**Table of Fermi velocity and density of states near the Fermi level for crystals that contain nitrogen**

This table gives calculated Fermi velocity and density of states near the Fermi level for 9 crystals that contain nitrogen. The method is TPSS, and the program is Quantum ESPRESSO. All calculations start from structures that had been relaxed with PBEsol. Mean atomic masses are given by the formula of each crystal and are not results of the calculations.

```
crystal          mean Fermi velocity (×10⁵ m/s)  DOS within 0.2 eV of the Fermi level (states/eV per atom)  mean atomic mass (u)
CrN (rock salt)                             2.3                                                       0.83                 33.00
TaVCN (P3m1)                                2.9                                                       0.66                 64.48
HfN (wurtzite)                              3.7                                                       0.71                 96.25
VWN2 (Pmm2)                                 4.0                                                       0.46                 65.70
NbN (NiAs type)                             4.7                                                       0.19                 53.46
TiN (rock salt)                             7.5                                                       0.40                 30.94
TiTaN2 (P4/mmm)                             8.1                                                       0.44                 64.21
ZrN (rock salt)                            10.4                                                       0.32                 52.62
HfN (rock salt)                            11.0                                                       0.30                 96.25
```

Crystals with a higher Fermi velocity mostly have a lower density of states near the Fermi level. Compare TiTaN2 with NbN: a higher Fermi velocity for TiTaN2 (8.1 ×10⁵ m/s against 4.7 ×10⁵ m/s) comes with a higher density of states near the Fermi level (0.44 states/eV per atom against 0.19 states/eV per atom).